The table below lists the formation energy and density of states near the Fermi level of 16 crystals that contain tellurium, all calculated with PBEsol in VASP.

```
crystal,structure,formation energy (eV/atom),DOS within 0.2 eV of the Fermi level (states/eV per atom)
ZnBe3TeO3,Pm,-1.7105,0.081
MgHgTeSe,P4/mmm,-0.5217,0.269
TiPbTeO2,I4mm,-1.6073,0.276
Ga2TeSe,R-3m,-0.2905,0.400
Na6TeC,R-3m,0.2377,0.408
In2SnTe4,I-4m2,-0.1747,0.438
Hg4TeSeS2,Fmm2,0.1148,0.468
In2TeS,R-3m,-0.3344,0.471
SbTe3H,R-3,0.1943,0.482
GeBiTe2,R-3m,-0.0582,0.483
MnPdTe2Se2,P2/m,-0.3085,0.555
ZrAgTeSe,R3m,-0.6225,0.584
TaCrTe4,Cmmm,-0.0761,0.591
TaVTe4,P2/m,-0.3200,0.594
BiSb3Te4Se2,Imm2,-0.0244,0.598
TbLuTe2,R-3m,-1.3298,2.155
```

The formation energy does not follow the density of states near the Fermi level in any clear way across these crystals. TbLuTe2 has the highest density of states near the Fermi level in the table, at 2.155 states/eV per atom, and ZnBe3TeO3 has the lowest density of states near the Fermi level, at 0.081 states/eV per atom.